The table below lists the electron affinity, ionisation energy and band gap of 7 films that contain gallium, as calculated with RPBE+D3 in GPAW. The structures used here had previously been relaxed with PBE.

| crystal | crystal structure | film | electron affinity (eV) | ionisation energy (eV) | band gap (eV) |
|---|---|---|---|---|---|
| Al2GaAs2P(010) | Imm2 | 12.0 Å | 4.04 | 5.21 | 1.174 |
| Ga5Sb2As2P(100) | Imm2 | 8.3 Å | 3.75 | 4.79 | 1.036 |
| AlGaInP3(11-20) | P3m1 | 4.0 Å | 3.56 | 5.67 | 2.108 |
| AlGa3O6(100) | – | 12 Å, Al at the surface | 4.16 | 6.61 | 2.453 |
| GaInAsN(11-20) | P3m1 | 3.7 Å | 3.39 | 4.89 | 1.504 |
| Ga2O3(100) | – | 12 Å, Ga at the surface | 4.78 | 6.87 | 2.083 |
| Al2GaAsP2(010) | Imm2 | 7.9 Å | 3.96 | 5.24 | 1.277 |

On the whole, where the band gap was larger, the ionisation energy was higher too. One exception was AlGaInP3(11-20), whose band gap of 2.108 eV was larger than the 2.083 eV of Ga2O3(100), while its ionisation energy, 5.67 eV, was lower than that of Ga2O3(100), 6.87 eV. For AlGaInP3(11-20) and Ga2O3(100), the band gap was close (2.108 eV and 2.083 eV), whereas the ionisation energy was not: 5.67 eV for AlGaInP3(11-20) and 6.87 eV for Ga2O3(100). Averaged over the 4 crystals that contain arsenic, the band gap was 1.248 eV, and over the remaining ones 2.215 eV. Of the crystals in the table, AlGa3O6(100) had the largest band gap, at 2.453 eV, and Ga5Sb2As2P(100) the smallest, at 1.036 eV.